Listed: minimum optical phonon frequency, volume per atom and Debye temperature of 14 crystals that contain aluminium, computed with PET-OMat-S in UPET.

| crystal | min. optical phonon at Γ (cm⁻¹) | volume per atom (Å³) | elastic Debye temperature (K) |
|---|---|---|---|
| Al2GaBN4 (I-4) | 274.6 | 9.58 | 922 |
| AlMoN2 (P-3m1) | 225.2 | 9.31 | 851 |
| Sc2AlFeO6 (R-3) | 182.8 | 10.71 | 679 |
| AlGa5N6 (R3) | 149.3 | 11.56 | 666 |
| Sc4AlIn2N7 (R3m) | 67.5 | 11.52 | 662 |
| Ti2NbAl12Mo (P4/mmm) | 81.2 | 15.66 | 596 |
| TiAlNiRu (P4mm) | 164.9 | 13.55 | 487 |
| Al2Co5Cu (P3m1) | 64.2 | 11.76 | 480 |
| ScAlIn2N4 (Pm) | 97.0 | 14.26 | 473 |
| AlMo3 (Immm) | 150.4 | 15.54 | 429 |
| Y4AlGa3N8 (P3m1) | 31.6 | 14.85 | 406 |
| AlMo3 (Fm-3m) | 161.8 | 15.51 | 344 |
| AlIn2BiAs2 (Cm) | 36.8 | 30.45 | 209 |
| Al9CuAg2 (P4/mmm) | 22.9 | 16.28 | 169 |

A tendency is seen: as the volume per atom rises, the Debye temperature mostly falls. Against this trend, the Debye temperature of Ti2NbAl12Mo (596 K) is higher than that of ScAlIn2N4 (473 K), even though the volume per atom of Ti2NbAl12Mo (15.66 Å³) is larger than that of ScAlIn2N4 (14.26 Å³). Of all entries, Al2GaBN4 has the highest Debye temperature (922 K) and Al9CuAg2 the lowest (169 K).

It is not shown by calculations of this kind that all these crystals can be made. Some have only been described on paper.